# Table: mean nearest-neighbour distance and density for crystals of four elements

Here are the calculated mean nearest-neighbour distance and density for 8 crystals of four elements, obtained with PBE in VASP 6.6.1. The mean atomic mass is not an output of the calculations but is fixed by the formula.

| crystal | mean nearest-neighbour distance (Å) | mean atomic mass (u) | density (g/cm³) |
|---|---|---|---|
| CdGe4Te3Se2 (I4mm) | 2.7416 | 94.4 | 5.855 |
| ScTa2AlO8 (I-4) | 1.8984 | 46.8 | 7.429 |
| InTlCu2Se4 (I-4) | 2.5076 | 95.3 | 6.060 |
| CrMo2TeO12 (I4mm) | 1.7761 | 35.2 | 3.910 |
| SiGeN2O (Cm) | 1.7209 | 28.9 | 3.672 |
| V4Co3Ni5Sn4 (P-43m) | 2.5789 | 71.8 | 8.731 |
| BiSb7Te3Se3 (Cm) | 2.9321 | 120.1 | 6.311 |
| Zn2SiGeN4 (Pc) | 1.8600 | 35.9 | 5.358 |

As a tendency, a larger mean nearest-neighbour distance goes with a higher mean atomic mass. CdGe4Te3Se2 and InTlCu2Se4 go against this. The mean nearest-neighbour distance of CdGe4Te3Se2 is larger (2.7416 Å against 2.5076 Å), but its mean atomic mass is lower (94.4 u against 95.3 u). BiSb7Te3Se3 has the largest mean nearest-neighbour distance in the table (2.9321 Å). The smallest mean nearest-neighbour distance belongs to SiGeN2O (1.7209 Å).